Calculated band gap and effective hole mass are given below for 11 crystals of space group Cm. All values were obtained with r2SCAN using the unnamed plane-wave code.

```
crystal       band gap (eV)  hole mass (mₑ)
Ca3NbVO8                3.9             2.5
HfTiPb2N4               2.3             0.8
NbVO5                   2.1             2.2
Al2AsP                  1.8             0.3
AlGaIn2S6               1.8             1.2
TiSiC2                  1.2             0.9
Zr2WMoO10               1.2             1.9
InBN2                   1.2             0.4
ZnCd2Hg2S5              0.9             0.3
Al2B4Sb2As3P            0.7             0.3
Si5Ge3                  0.7             0.2
```

The 3 crystals that contain oxygen have a mean band gap of 2.4 eV. For the remainder the mean is 1.3 eV. There is a broad tendency for the effective hole mass and the band gap to rise together, with some exceptions. Zr2WMoO10 does not follow this pattern: its effective hole mass is larger than that of HfTiPb2N4 (1.9 mₑ against 0.8 mₑ), yet its band gap is smaller (1.2 eV against 2.3 eV).